# Table of minimum optical phonon frequency and Young's modulus for crystals that contain gallium

The table lists the minimum optical phonon frequency and Young's modulus of 11 crystals that contain gallium, calculated with LDA in VASP 6.6.1.

```
crystal             min. optical phonon at Γ (cm⁻¹)  Young's modulus (GPa)
YGaN2 (P3m1)                                    119                    104
GaIn2P3 (I-4m2)                                  63                    100
Al2Ga2InAs5 (Imm2)                               50                     99
Al3Ga2As5 (R3m)                                  47                    107
GaBP2 (R3m)                                     125                    203
AlGa4As3P2 (R3m)                                 50                    120
ScGaN2 (P4/mmm)                                 116                    369
ScGaIn2O6 (R3)                                  141                    200
AlGaAu2O4 (R-3m)                                 58                    191
GaB2PN2 (I-4m2)                                 228                    411
AlGaIn2Sb4 (Pmm2)                                41                     66
```

Young's modulus and minimum optical phonon frequency tend to rise together, with a higher Young's modulus mostly paired with a higher minimum optical phonon frequency. Exceptions exist. For AlGaAu2O4, the Young's modulus is 191 GPa and the minimum optical phonon frequency 58 cm⁻¹, for YGaN2 they are 104 GPa and 119 cm⁻¹, so the Young's modulus of AlGaAu2O4 is higher while its minimum optical phonon frequency is lower. AlGa4As3P2 and GaIn2P3 also run against the tendency, since the Young's modulus is higher for AlGa4As3P2 (120 GPa against 100 GPa) but the minimum optical phonon frequency of AlGa4As3P2 (50 cm⁻¹) is lower than that of GaIn2P3 (63 cm⁻¹). The mean minimum optical phonon frequency is 49 cm⁻¹ among the 5 crystals that contain aluminium and 132 cm⁻¹ among the rest.